This table covers 14 aluminium-doped crystals. The distance to the site's neighbours and change in volume per atom shown for each were computed with r2SCAN+SOC, and the runs were done in the unnamed plane-wave code.

| crystal | crystal structure | defect | mean distance to neighbours (Å) | change in volume (%) |
|---|---|---|---|---|
| LiNi2P2 | I4/mmm | Al-doped, cell of 25 atoms | 2.887 | 0.38 |
| Li4Ag2PbBi | R3m | Al-doped, cell of 32 atoms | 2.859 | 1.16 |
| W | bcc | Al-doped, cell of 32 atoms | 2.767 | -0.33 |
| MoSi2 | I4/mmm | Al-doped, cell of 27 atoms | 2.639 | 0.58 |
| CuSn | NiAs type | Al-doped, cell of 32 atoms | 2.619 | -1.32 |
| SiGe4Sn | P3m1 | Al-doped, cell of 24 atoms | 2.476 | 0.43 |
| W2B | I4/mcm | Al-doped, cell of 24 atoms | 2.461 | 2.93 |
| Si7C | Pmm2 | Al-doped, cell of 32 atoms | 2.433 | 4.32 |
| PtS | P4_2/mmc | Al-doped, cell of 32 atoms | 2.415 | 0.00 |
| ZnCu2GeSe4 | I-42m | Al-doped, cell of 32 atoms | 2.415 | 0.97 |
| TaC | rock salt | Al-doped, cell of 32 atoms | 2.176 | -0.76 |
| YB4 | P4/mbm | Al-doped, cell of 40 atoms | 1.956 | 4.17 |
| CoPtO2 | R-3m | Al-doped, cell of 28 atoms | 1.919 | -0.60 |
| MgZn3O4 | Pm | Al-doped, cell of 32 atoms | 1.794 | 0.06 |

In this table there is no clear relation between the change in volume per atom and the distance to the site's neighbours. The distance to the site's neighbours is largest for Al-doped LiNi2P2, with 2.887 Å, and smallest for Al-doped MgZn3O4, with 1.794 Å.